rSCAN calculations performed in VASP provide the minimum direct gap and ionisation energy of the 11 films that contain nitrogen collected here. The calculations were performed on structures relaxed beforehand with PBE.

| crystal | crystal structure | film | minimum direct gap (eV) | ionisation energy (eV) |
|---|---|---|---|---|
| SrMg2N2(11-20) | P-3m1 | 3.6 Å | 0.707 | 3.3 |
| YInN2(100) | P4/nmm | 8.6 Å | 0.183 | 3.9 |
| AlGaPN(11-20) | P3m1 | 10.6 Å | 0.670 | 5.3 |
| InN(10-10) | wurtzite | 6.2 Å | 0.778 | 5.4 |
| ZnGeN2(11-20) | R3m | 9.7 Å | 0.408 | 5.6 |
| AlGa2P2N(010) | Cm | 7.3 Å | 2.133 | 5.8 |
| GaAlN2(11-20) | R3m | 7.9 Å | 2.189 | 5.9 |
| GaAl3N4(11-20) | P3m1 | 7.9 Å | 2.740 | 5.9 |
| Al3PN2(110) | Cmc2_1 | 15.1 Å | 3.057 | 6.0 |
| Si2GeN4(010) | P2_1/m | 7.5 Å | 1.201 | 6.1 |
| BeSiN2(110) | I-42d | 10.1 Å | 3.106 | 6.4 |

BeSiN2(110) and YInN2(100) mark the two ends of the minimum direct gap range, at 3.106 eV and 0.183 eV respectively. Ionisation energy and minimum direct gap are positively correlated in this set: crystals whose ionisation energy is higher mostly have a larger minimum direct gap. Si2GeN4(010) and GaAl3N4(11-20) run counter to this tendency. With 6.1 eV, Si2GeN4(010) has a higher ionisation energy than GaAl3N4(11-20) with 5.9 eV, but a smaller minimum direct gap: 1.201 eV compared with 2.740 eV. The comparison of ZnGeN2(11-20) with SrMg2N2(11-20) also departs from the trend. Although the ionisation energy of ZnGeN2(11-20) is higher (5.6 eV compared with 3.3 eV), its minimum direct gap of 0.408 eV is smaller than the 0.707 eV found for SrMg2N2(11-20). Separating the 5 crystals that contain aluminium from the others gives mean minimum direct gaps of 2.158 eV and 1.064 eV, respectively.